**Density and Fermi velocity for crystals of space group F-43m that contain copper**

The density and Fermi velocity given below for 17 crystals of space group F-43m that contain copper were obtained from PBE calculations performed with VASP.

\begin{tabular}{lrr}
\hline
crystal & density (g/cm³) & mean Fermi velocity (×10⁵ m/s) \\
\hline
Cu2AuPt & 14.608 & 7.562 \\
CuAuPtSn & 14.079 & 8.656 \\
CuPdPtSn & 12.559 & 8.467 \\
GaNiCuPt & 12.137 & 5.326 \\
InCu2Au & 11.278 & 12.637 \\
CuAgAuSn & 11.133 & 10.444 \\
TiCu2Pt & 10.902 & 3.302 \\
TiTaCuRu & 10.733 & 2.624 \\
NiCuAgBi & 10.482 & 5.968 \\
NiCuPdSn & 9.759 & 7.040 \\
InCu2Ag & 9.034 & 12.618 \\
InNiCu2 & 8.957 & 8.066 \\
NbNiCu2 & 8.747 & 2.489 \\
ZrHfAlCu & 8.132 & 2.273 \\
AlCu2Ag & 7.691 & 12.371 \\
Li2CuGe & 4.681 & 9.197 \\
CaLiAlCu & 3.031 & 4.209 \\
\hline
\end{tabular}

Across the table, the density is highest for Cu2AuPt (14.608 g/cm³) and lowest for CaLiAlCu (3.031 g/cm³). The Fermi velocity and the density do not appear to be correlated in any obvious way for these crystals. Taking the 3 entries that contain aluminium separately, we obtain a mean density of 6.285 g/cm³, against 10.649 g/cm³ for the rest of the table.